# Films that contain zirconium: ionisation energy, electron affinity and minimum direct gap

This table lists ionisation energy, electron affinity and minimum direct gap for 7 films that contain zirconium. All values were calculated with HSE06 in VASP. The structures used here come from an earlier relaxation with r2SCAN.

```
crystal	crystal structure	film	ionisation energy (eV)	electron affinity (eV)	minimum direct gap (eV)
ZrO2(001)	P4_2/mnm	8.1 Å	6.176	1.6	4.66
SrZrPI(11-20)	R3m	4.0 Å	2.781	2.5	0.40
Sr2ZrTiO6(100)	I4/m	8.4 Å	7.008	2.5	4.49
CaZrNi2Sb2(11-20)	R3m	4.3 Å	3.794	2.8	1.09
ZrTiO4(001)	C2/m	14.4 Å	7.255	3.1	4.34
ZrGeO4(010)	P2_1/c	4.7 Å	8.611	4.0	4.58
Zr2HfS6(11-20)	P-3m1	9.4 Å	5.651	4.6	1.29
```

The minimum direct gap ranges from 0.40 eV for SrZrPI(11-20) to 4.66 eV for ZrO2(001). The minimum direct gaps mostly follow the ionisation energies. A crystal with a higher ionisation energy usually has a larger minimum direct gap. ZrTiO4(001) and ZrO2(001) run against this tendency. The ionisation energy of ZrTiO4(001) is higher, at 7.255 eV against 6.176 eV. Yet its minimum direct gap is smaller, at 4.34 eV against 4.66 eV. The mean minimum direct gap is 4.52 eV for the 4 crystals that contain oxygen. For the remaining crystals it is 0.93 eV.